## Computed values for crystals that contain silver: minimum direct gaps

This table gives calculated values of the minimum direct gaps for 11 crystals that contain silver. The calculations were carried out with LDA in FLEUR. The crystal structures were relaxed beforehand with a different method, PBE+D3(BJ). The column for mean atomic mass comes from the chemical formula alone and not from the calculations.

```
crystal            minimum direct gap (eV)  mean atomic mass (u)
InAgCl4 (C2/m)                         1.6                    61
LuAgNF (R3m)                           0.8                    79
AgSbBr4 (P2/m)                         1.3                    92
LiAgAu2Br8 (P-1)                       0.5                    96
Ag4I3Cl (P3m1)                         0.9                   106
LaAgTeSe (R3m)                         1.6                   113
AgI (P6_3mc)                           1.2                   117
AgI (zinc blende)                      1.0                   117
AgI (rock salt)                        2.3                   117
AgI (wurtzite)                         1.1                   117
InAgI4 (P2/m)                          0.7                   122
```

No clear connection between the minimum direct gap and the mean atomic mass can be seen among these crystals.

These calculations say nothing about whether every crystal listed can actually be made, and some exist only on paper.